We calculated the band gaps of 10 crystals that contain strontium with PBE in GPAW 26.7.0. The table reports the results. Before these calculations, the structures were relaxed with PBEsol. The mean atomic mass in the table comes from the chemical formula, not from the calculations.

| crystal | structure | band gap (eV) | mean atomic mass (u) |
|---|---|---|---|
| SrHfTiPbO6 | Pmmm | 2.17 | 62 |
| SrIrPb2O6 | Fm-3m | 0.00 | 79 |
| SrHfZn4Sb4 | P2/m | 0.00 | 101 |
| Sr2HfTiO6 | Amm2 | 2.75 | 50 |
| SrNi2As2 | I4/mmm | 0.00 | 71 |
| SrZr2PbO6 | Fm-3m | 3.03 | 57 |
| SrCaCd4Bi4 | P2/m | 0.00 | 141 |
| SrF2 | fluorite | 7.06 | 42 |
| Sr2ZrHfO6 | Pmna | 3.76 | 54 |
| SrNiAgAs2 | I-4m2 | 0.00 | 81 |

The band gap and the mean atomic mass broadly run in opposite directions. The tendency does not hold for SrZr2PbO6 and Sr2HfTiO6. Although the band gap is larger for SrZr2PbO6, at 3.03 eV compared with 2.75 eV, its mean atomic mass of 57 u is higher than the 50 u of Sr2HfTiO6.